Calculated surface energy, work function and density of states near the Fermi level for films that contain silver

For 13 films that contain silver I computed the surface energy, work function and density of states near the Fermi level using PBE as implemented in Quantum ESPRESSO. The values are collected below.

| crystal | crystal structure | film | surface energy (J/m²) | work function (eV) | DOS within 0.2 eV of the Fermi level (states/eV per atom) |
|---|---|---|---|---|---|
| Ca2AgSi(010) | Amm2 | 3.9 Å | 0.6 | 2.4 | 0.711 |
| AlAg(100) | P2/m | 3.7 Å | 0.9 | 4.0 | 0.306 |
| Mg2Ag5(001) | C2/m | 19.8 Å | 1.0 | 4.0 | 0.284 |
| Al3Ag(110) | P2/c | 14.3 Å | 0.9 | 4.2 | 0.330 |
| InAg3(100) | C2/m | 15.1 Å | 0.6 | 4.2 | 0.301 |
| CoCuAg(010) | P2_1/m | 5.4 Å | 1.2 | 4.3 | 0.869 |
| CoAg(11-20) | WC type | 5.4 Å | 1.0 | 4.3 | 1.323 |
| TaAg3(111) | Cu3Au type | 9.6 Å | 0.9 | 4.4 | 1.560 |
| Al2AgPd(110) | Heusler | 8.9 Å | 0.8 | 4.5 | 0.300 |
| AlNiAg(110) | I4mm | 6.4 Å | 1.2 | 4.6 | 0.405 |
| AgMo4(010) | Fmmm | 6.6 Å | 2.2 | 4.6 | 0.938 |
| Ag2Au(10-11) | CdI2 type | 12.0 Å | 0.7 | 4.7 | 0.303 |
| CuAgS2(010) | P2_1/c | 7.2 Å | 0.5 | 5.2 | 0.570 |

CuAgS2(010) has the largest work function in the table, 5.2 eV, and Ca2AgSi(010) the smallest, 2.4 eV. As far as I can tell, the density of states near the Fermi level and the work function vary independently in this table.